The table below lists the density and lattice parameter a of 7 crystals of space group Fm-3m that contain hydrogen, and every value in it was calculated with PET-OMAD-S in UPET.

| crystal | density (g/cm³) | a (Å) |
|---|---|---|
| Mg2OsH6 | 5.62 | 6.62 |
| Ca2OsH6 | 5.03 | 7.15 |
| Sr2OsH6 | 5.74 | 7.55 |
| GaBiH6 | 4.24 | 7.64 |
| Ba2RuH6 | 5.04 | 7.95 |
| Ba2OsH6 | 6.16 | 7.98 |
| InBiH6 | 4.28 | 8.00 |

Reading down the column, we find that the lattice parameter a is largest for InBiH6, at 8.00 Å, and smallest for Mg2OsH6, at 6.62 Å. Knowing the density of a crystal in this table does not tell us much about its lattice parameter a, since the two show no clear relation here. The series Mg2OsH6 6.62 Å, Ca2OsH6 7.15 Å, Sr2OsH6 7.55 Å, Ba2OsH6 7.98 Å, in which a single element moves down its group, shows a lattice parameter a that increases step by step. Among the crystals listed, 4 contain osmium. Their lattice parameter a averages 7.33 Å, compared with 7.86 Å for the others.